**Crystals with the Heusler structure, calculated volume per atom and minimum optical phonon frequency**

Below are volume per atom and minimum optical phonon frequency of 6 crystals with the Heusler structure. All values come from HISS calculations in the unnamed code.

| crystal | volume per atom (Å³) | min. optical phonon at Γ (cm⁻¹) |
|---|---|---|
| LiCo2Ge | 10.29 | 278 |
| TaW2Mo | 16.07 | 180 |
| TaNbW2 | 16.60 | 160 |
| MnAlCu2 | 13.71 | 128 |
| Al2CuIr | 13.25 | 122 |
| Al2PtIr | 13.74 | 102 |

In this set, the minimum optical phonon frequency does not follow the volume per atom in any clear way. The minimum optical phonon frequency ranges from 102 cm⁻¹ for Al2PtIr to 278 cm⁻¹ for LiCo2Ge. Of the crystals listed, 3 contain aluminium. Their mean minimum optical phonon frequency is 117 cm⁻¹, compared with 206 cm⁻¹ for the others.